Computed band gap on the k-point mesh and maximum atomic spin moment of crystals that contain gallium

The values of band gap on the k-point mesh and maximum atomic spin moment below were calculated, not measured. They cover 15 crystals that contain gallium and were obtained with r2SCAN in VASP. Structure relaxation was done separately, with PBE+U. A gap below 0.1 eV counts as zero.

| crystal | structure | gap on the k-point mesh (eV) | max. spin moment of an atom (μB) |
|---|---|---|---|
| Mn5Ga2FeO12 | Cm | 0.00 | 3.8 |
| GaNiAg2F7 | Imma | 1.83 | 1.8 |
| Mn4GaFeO7 | P6_3/mmc | 0.00 | 4.5 |
| Mn2GaInO5 | P6_3/mmc | 0.00 | 4.5 |
| VGa2Ni3O8 | R-3m | 0.56 | 1.6 |
| Na2Mn2Ga2O7 | P-3m1 | 0.00 | 3.7 |
| LiGa3Co2O8 | Pmna | 1.18 | 0.0 |
| Li2MnGaF7 | Imma | 2.79 | 4.6 |
| MnGa4O7 | Cmcm | 0.81 | 4.6 |
| GaCoF5 | Cmcm | 1.91 | 2.8 |
| Li3Mn2GaO6 | C2/m | 1.34 | 3.7 |
| VGaAgO4 | Imma | 0.00 | 1.1 |
| Ga4Ni3O6F6 | I-43m | 0.00 | 1.8 |
| Ca3GaFeO6 | R-3c | 1.92 | 4.0 |
| GaNi2OsO6 | P2_1/c | 0.81 | 2.1 |

Between the band gap on the k-point mesh and the maximum atomic spin moment, this table shows no clear connection.